Here is what I got for 8 films that contain nickel. The table lists their mean nearest-neighbour distance and surface energy, all calculated with SevenNet-0 in SevenNet 0.13.0.

| crystal | crystal structure | film | mean nearest-neighbour distance (Å) | surface energy (J/m²) |
|---|---|---|---|---|
| Hf2NiPtGe2(11-20) | R3m | 8.4 Å | 2.526 | 1.472 |
| NiCu5(010) | C2/m | 7.5 Å | 2.480 | 1.555 |
| CoNi2(0001) | CdI2 type | 6.0 Å | 2.462 | 1.603 |
| MnCoNiPd(110) | Pmm2 | 6.5 Å | 2.449 | 1.185 |
| Fe2CoNi(010) | Cm | 6.3 Å | 2.416 | 2.369 |
| VNi3(100) | I4/mmm | 7.0 Å | 2.415 | 2.318 |
| NiSi(100) | Pnma | 10.4 Å | 2.301 | 1.678 |
| Ni2PI(010) | Cm | 5.6 Å | 2.252 | 0.557 |

I can't see any clear relation between the surface energy and the mean nearest-neighbour distance in this table. The surface energy ranges from 0.557 J/m² for Ni2PI(010) up to 2.369 J/m² for Fe2CoNi(010).